For 10 crystals of three elements, minimum direct gaps as calculated with PBE using GPAW 26.7.0. Prior structure relaxation: PBEsol. Mean atomic mass comes from the formula alone.

| crystal | mean atomic mass (u) | minimum direct gap (eV) |
|---|---|---|
| AlIn2As3 (Cc) | 80.23 | 0.423 |
| GaIn3P4 (P-43m) | 67.26 | 0.874 |
| SrTiO3 (P4/mbm) | 36.70 | 1.999 |
| Na5Br2Cl3 (C2/m) | 38.11 | 4.570 |
| MgCdS2 (P4/mmm) | 50.21 | 1.537 |
| Al2GaSb3 (Cc) | 81.49 | 0.973 |
| Si3CO8 (P3m1) | 18.69 | 5.088 |
| Si3CO8 (C2) | 18.69 | 5.965 |
| PbZrO3 (Amm2) | 69.28 | 2.881 |
| TaAlO4 (P2/c) | 45.32 | 3.924 |

On the whole, the higher the mean atomic mass, the smaller the minimum direct gap. For PbZrO3 the mean atomic mass is higher than for MgCdS2 (69.28 u, 50.21 u), but the minimum direct gap is larger (2.881 eV, 1.537 eV). TaAlO4 and SrTiO3 are a further exception: TaAlO4 has the higher mean atomic mass (45.32 u against 36.70 u), yet its minimum direct gap is larger (3.924 eV against 1.999 eV).